# Calculated maximum gap near the Fermi level and maximum atomic spin moment of point defects in crystals that contain nitrogen

For each of 12 point defects in crystals that contain nitrogen, the table gives maximum gap near the Fermi level and maximum atomic spin moment. Values are results of PBEsol calculations carried out with Quantum ESPRESSO 7.5. The calculations were performed on structures previously relaxed with PBE.

```
crystal   crystal structure                                                                  defect  max. gap near the Fermi level (eV)  max. spin moment of an atom (μB)
Si2N2O               Cmc2_1                                                                  25% Bi                                2.89                             0.209
Si5GeN8                 I-4                              Si vacancy (site 2 of 2), cell of 27 atoms                                2.81                             0.454
AlN                wurtzite                                             N vacancy, cell of 35 atoms                                2.72                             0.024
Si2GeN4                  Cc                                            Ge vacancy, cell of 27 atoms                                2.44                             0.463
Si3N4                P6_3/m                                        N interstitial, cell of 29 atoms                                1.99                             0.198
Ge2SiN4                  Cc                              Ge vacancy (site 1 of 2), cell of 27 atoms                                1.63                             0.479
Si3Ge3N8                 R3                                               C-doped, cell of 28 atoms                                1.20                             0.374
ScAlN2                 P3m1                                              Ge-doped, cell of 36 atoms                                1.17                             0.182
Y3InN4                 R-3m  In vacancy, +1.2% biaxial strain in the (0001) plane, cell of 31 atoms                                1.08                             0.121
Na3BN2               P2_1/c                                              Hg-doped, cell of 24 atoms                                0.95                             0.362
Sc4AlN5                C2/m                              Sc vacancy (site 1 of 2), cell of 29 atoms                                0.61                             0.129
MgSiN2                 P3m1                                               C-doped, cell of 36 atoms                                0.39                             0.322
```

The maximum gap near the Fermi level ranges from 0.39 eV for C-doped MgSiN2 to 2.89 eV for Si2N2O with 25% Bi. Sorting the crystals by maximum atomic spin moment gives no systematic ordering of the maximum gap near the Fermi level.